Below are volume per atom and Young's modulus for 6 crystals of space group R3. Every value comes from EAM calculations done in LAMMPS.

```
crystal     volume per atom (Å³)  Young's modulus (GPa)
Ta3W4                      16.65                  291.6
Ta3CoW2Mo3                 16.07                  245.9
Ta3Co2WMo3                 15.64                  202.5
Co3PdPt3                   13.20                  183.1
Co3Ni3Pd                   11.67                  163.2
Fe3PdPt3                   13.08                  152.8
```

At the top of the range sits Ta3W4, with a volume per atom of 16.65 Å³. Co3Ni3Pd is at the bottom with 11.67 Å³. Set side by side, volume per atom and Young's modulus mostly move in the same direction, a larger volume per atom going with a higher Young's modulus. Not every pair follows the tendency. The volume per atom of Fe3PdPt3 is larger than that of Co3Ni3Pd (13.08 Å³ versus 11.67 Å³), while its Young's modulus of 152.8 GPa is lower than the 163.2 GPa of Co3Ni3Pd.